# Crystals of space group Fm-3m that contain oxygen: lattice parameter a and formation energy

For 14 crystals of space group Fm-3m that contain oxygen, the table gives lattice parameter a and formation energy. The values come from MACE-MPA-0+D3(BJ) calculations that I run in MACE. I include the mean atomic mass for comparison, but it comes straight from the formula, not from the calculations.

```
crystal    a (Å)  mean atomic mass (u)  formation energy (eV/atom)
Ba2ZrHfO6   8.42                 64.04                      -3.545
Ca2SnPbO6   8.27                 50.21                      -2.017
Sr2HfSnO6   8.18                 56.84                      -3.063
Ba2ScTaO6   8.27                 59.66                      -3.429
Ba2SnPbO6   8.48                 69.66                      -2.191
Na2NbBiO6   8.17                 44.39                      -1.904
Ca2TiSnO6   7.91                 34.27                      -2.835
BaZr2PbO6   8.42                 62.30                      -3.034
RbLiTa2O6   8.00                 55.03                      -2.762
Sr2ZrSnO6   8.24                 48.12                      -2.976
TiSnPb2O6   8.05                 67.70                      -2.058
Ba2YTaO6    8.49                 64.05                      -3.398
Sr2SnPbO6   8.35                 59.71                      -2.159
Sr2HfTiO6   8.03                 49.76                      -3.496
```

On the whole, the mean atomic mass rises with the lattice parameter a: where the lattice parameter a is larger, the mean atomic mass tends to be higher too. Ca2SnPbO6 and TiSnPb2O6 go against this: Ca2SnPbO6 has the larger lattice parameter a (8.27 Å against 8.05 Å), yet its mean atomic mass is lower, 50.21 u against 67.70 u. Another exception comes from Na2NbBiO6 and RbLiTa2O6. The lattice parameter a of Na2NbBiO6 is larger, at 8.17 Å compared with 8.00 Å for RbLiTa2O6, but Na2NbBiO6 still shows a mean atomic mass of 44.39 u, which is lower than the 55.03 u of RbLiTa2O6. The mean lattice parameter a is 8.00 Å among the crystals that contain titanium (there are 3) and 8.30 Å among the others.